We calculated the electron affinity and band gap of 7 films with (11-20) faces with RPBE+D3 in VASP 6.6.1. The table collects the results. All crystal structures were relaxed beforehand with PBE.

| crystal | crystal structure | film | electron affinity (eV) | band gap (eV) |
|---|---|---|---|---|
| Al3AsP2(11-20) | P3m1 | 9.9 Å | 4.51 | 0.977 |
| CdHgS2(11-20) | – | 8 Å, S at the surface | 4.50 | 1.233 |
| CdHgSeS(11-20) | – | 8 Å, Se at the surface | 4.35 | 1.109 |
| CdHgTeS(11-20) | – | 8 Å, Te at the surface | 3.98 | 0.811 |
| AlInAsP(11-20) | R3m | 8.2 Å | 3.82 | 1.413 |
| CdTe(11-20) | wurtzite | 9.3 Å | 3.70 | 1.665 |
| K4BeAsP(11-20) | R3m | 8.5 Å | 2.40 | 0.237 |

In the table, the largest band gap belongs to CdTe(11-20) (1.665 eV) and the smallest band gap to K4BeAsP(11-20) (0.237 eV). The electron affinity and the band gap show no clear relation in this table.